## Crystals that contain zinc: density of states near the Fermi level, mean nearest-neighbour distance and formation energy

Here are the density of states near the Fermi level, mean nearest-neighbour distance and formation energy of 11 crystals that contain zinc, as obtained from PBE calculations with VASP. The mean atomic mass follows from the formula alone and was not computed.

```
crystal              DOS within 0.2 eV of the Fermi level (states/eV per atom)  mean nearest-neighbour distance (Å)  formation energy (eV/atom)  mean atomic mass (u)
ZnRu3N (Pm-3m)                                                            0.95                                2.168                       0.140                 76.52
MgZnSi (P-6m2)                                                            0.26                                2.576                       0.019                 39.26
MgZn (WC type)                                                            0.32                                2.876                      -0.017                 44.84
Mg2Zn (I4/mmm)                                                            0.33                                2.868                      -0.050                 38.00
Zn3CdTe2S2 (P4/mmm)                                                       0.33                                2.683                      -0.197                 78.48
Gd3ZnC (Pm-3m)                                                            0.72                                2.674                      -0.251                109.83
Zn2NiTe3 (Imm2)                                                           0.72                                2.555                      -0.257                 95.38
CaZn2Ga2 (P4/nmm)                                                         0.33                                2.673                      -0.342                 62.06
ZnPt6Si (P4/mmm)                                                          0.65                                2.751                      -0.350                157.99
Mg2ZnPt3 (R-3m)                                                           0.42                                2.653                      -0.662                116.54
ZnSn3O4 (Pm-3m)                                                           0.24                                2.487                      -0.807                 60.69
```

There is a tendency for the mean atomic mass to be higher where the density of states near the Fermi level is higher. The trend breaks for ZnRu3N and Mg2ZnPt3. Although ZnRu3N has the higher density of states near the Fermi level of the two (0.95 states/eV per atom and 0.42 states/eV per atom), its mean atomic mass is lower, at 76.52 u against 116.54 u. The comparison of Mg2Zn with ZnSn3O4 likewise goes against the trend. The density of states near the Fermi level of Mg2Zn is higher (0.33 states/eV per atom vs. 0.24 states/eV per atom), yet the mean atomic mass of Mg2Zn is lower (38.00 u vs. 60.69 u). ZnRu3N has the highest density of states near the Fermi level in the table at 0.95 states/eV per atom, and ZnSn3O4 the lowest density of states near the Fermi level at 0.24 states/eV per atom.